Band gaps of crystals of space group R3m that contain tellurium

For 7 crystals of space group R3m that contain tellurium, the table gives the band gaps as calculated with LDA (VWN) in FLEUR MaX-R8.1. A relaxation with PBE provides the crystal structures for these calculations. The mean atomic mass needs no calculation, since the formula fixes it. Band gaps calculated with LDA (VWN) are usually smaller than measured ones.

```
crystal   mean atomic mass (u)  band gap (eV)
CrAgTe2                    104           0.00
HgZnTe2                    130           0.00
GeSnTeSe                    99           0.40
GeTe                       100           0.54
BaMgTeSe                    92           1.53
SrMgTeSe                    80           1.59
CaMgTeSe                    68           1.68
```

Most crystals that have a higher mean atomic mass show a smaller band gap. The tendency does not hold for GeTe and GeSnTeSe. With 100 u against 99 u, GeTe has the higher mean atomic mass, yet its band gap (0.54 eV) is larger than that of GeSnTeSe (0.40 eV). A mean band gap of 1.60 eV holds for the 3 crystals that contain magnesium, against 0.24 eV for the remaining ones. The series CaMgTeSe 1.68 eV, SrMgTeSe 1.59 eV, BaMgTeSe 1.53 eV replaces one element by the next one down its group, and the band gap drops each time.